Crystals that contain germanium: basal-plane product of resistivity and mean free path, longitudinal speed of sound and c-axis Drude plasma energy

This table brings together 8 crystals that contain germanium and reports their basal-plane product of resistivity and mean free path, longitudinal speed of sound and c-axis Drude plasma energy, which we compute with r2SCAN in the unnamed code.

| crystal | basal-plane product of resistivity and mean free path (×10⁻¹⁶ Ω m²) | longitudinal speed of sound (km/s) | c-axis Drude plasma energy (eV) |
|---|---|---|---|
| MoSiGe (P4/nmm) | 69.2 | 7.39 | 2.423 |
| LaCd2Ge2 (P-3m1) | 16.5 | 3.77 | 4.669 |
| TaWGe4 (P4/mmm) | 15.7 | 5.61 | 2.645 |
| Ru2SiGe (P4/mmm) | 14.7 | 6.34 | 5.231 |
| LiAgGe (P6_3/mmc) | 13.4 | 3.87 | 7.633 |
| LiAuGe (P6_3/mmc) | 13.3 | 3.32 | 7.892 |
| TiTaGe2 (R-3m) | 12.8 | 4.96 | 4.188 |
| TaRuGe (P4/nmm) | 11.4 | 4.81 | 4.421 |

A higher c-axis Drude plasma energy usually goes with a lower longitudinal speed of sound, although the trend is not strict. Compare Ru2SiGe with TiTaGe2: the c-axis Drude plasma energy of Ru2SiGe, 5.231 eV, exceeds that of TiTaGe2, 4.188 eV, yet the longitudinal speed of sound of Ru2SiGe, 6.34 km/s, is higher than the 4.96 km/s of TiTaGe2. Of all entries, MoSiGe shows the highest longitudinal speed of sound (7.39 km/s), while LiAuGe shows the lowest (3.32 km/s).